The following table holds the ionisation energy and electron affinity of 10 sheets that contain tellurium. All values come from calculations with r2SCAN+D3(BJ)-ATM in the unnamed plane-wave code.

```
crystal                      form  ionisation energy (eV)  electron affinity (eV)
Y2Te2Se   turned 180°, Te over Te                     6.2                   4.917
ZrTeSe               single layer                     5.0                   4.900
ScSbTe3                  3 layers                     5.4                   4.850
HfTeSe               single layer                     5.0                   4.720
CdMoTeO6             single layer                     8.3                   4.684
HfTeS                single layer                     4.8                   4.594
GeBiTe3                  3 layers                     5.2                   4.309
GaTeCl                   3 layers                     6.8                   4.212
GeSbTe3                  2 layers                     4.9                   4.201
MoTeSe                   3 layers                     5.1                   3.911
```

The ionisation energy is highest for CdMoTeO6, at 8.3 eV, and lowest for HfTeS, at 4.8 eV. For these crystals, knowing the ionisation energy tells us little about the electron affinity. ZrTeSe and MoTeSe have nearly the same ionisation energy (5.0 eV and 5.1 eV), but clearly different values of the electron affinity (4.900 eV and 3.911 eV).